## Band gap and electron affinity for single layers

This page collects calculated band gap and electron affinity for 10 single layers. The calculations used LDA as implemented in Quantum ESPRESSO. The crystal structures were relaxed beforehand with PBE.

<table>
<tr><th>crystal</th><th>band gap (eV)</th><th>electron affinity (eV)</th></tr>
<tr><td>ScCl3</td><td>3.8</td><td>4.60</td></tr>
<tr><td>Hf3TeSe5</td><td>0.4</td><td>5.14</td></tr>
<tr><td>InS</td><td>1.5</td><td>5.03</td></tr>
<tr><td>GeI2</td><td>2.0</td><td>4.23</td></tr>
<tr><td>Ge2TeSe</td><td>0.9</td><td>3.72</td></tr>
<tr><td>ZnSnO2</td><td>2.4</td><td>3.05</td></tr>
<tr><td>Cu2ReBr6</td><td>0.2</td><td>5.57</td></tr>
<tr><td>WMoTe4</td><td>1.1</td><td>3.96</td></tr>
<tr><td>CrPS4</td><td>0.6</td><td>5.32</td></tr>
<tr><td>SnPbO2</td><td>2.4</td><td>2.48</td></tr>
</table>

Of all entries, Cu2ReBr6 reaches the largest electron affinity with 5.57 eV, while SnPbO2 stays at 2.48 eV, the smallest value listed. The band gap mostly runs against the electron affinity. A crystal whose electron affinity is larger usually has a smaller band gap. ScCl3 and Ge2TeSe break the pattern. ScCl3 has the larger electron affinity, 4.60 eV to 3.72 eV, but its band gap is larger, 3.8 eV to 0.9 eV.